The table lists work function and density of states near the Fermi level for 9 films with (110) faces that contain nitrogen, all calculated with PBE in Quantum ESPRESSO.

| crystal | crystal structure | film | work function (eV) | DOS within 0.2 eV of the Fermi level (states/eV per atom) |
|---|---|---|---|---|
| TiNb4N5(110) | I4/mmm | 8.8 Å | 3.10 | 0.479 |
| Zr2Ti3N5(110) | – | 8 Å, Zr at the surface | 3.27 | 0.558 |
| Ga2B5N7(110) | – | 9 Å, Ga at the surface | 3.10 | 0.199 |
| Ti3Ta2N5(110) | – | 8 Å, Ta at the surface | 4.06 | 0.577 |
| Ga2SbN(110) | – | 9 Å, N at the surface | 4.79 | 0.633 |
| VMnN(110) | I4_1md | 5.6 Å | 3.81 | 0.856 |
| ZrHfCN(110) | P4/mmm | 6.9 Å | 2.90 | 0.279 |
| MoN(110) | I4/mmm | 8.0 Å | 3.83 | 0.507 |
| ZrN(110) | rock salt | 9.7 Å | 2.77 | 0.374 |

Crystals with a higher density of states near the Fermi level mostly have a larger work function as well, though not without exceptions. VMnN(110) runs against this: its density of states near the Fermi level is higher than that of Ti3Ta2N5(110) (0.856 states/eV per atom against 0.577 states/eV per atom), yet its work function, 3.81 eV, is smaller than the 4.06 eV of Ti3Ta2N5(110). ZrN(110) and Ga2B5N7(110) also go against the tendency. The density of states near the Fermi level of ZrN(110) is higher, 0.374 states/eV per atom compared with 0.199 states/eV per atom, but the work function of ZrN(110) is smaller, 2.77 eV compared with 3.10 eV. With 0.856 states/eV per atom, VMnN(110) has the highest density of states near the Fermi level in the table, while Ga2B5N7(110) has the lowest, 0.199 states/eV per atom.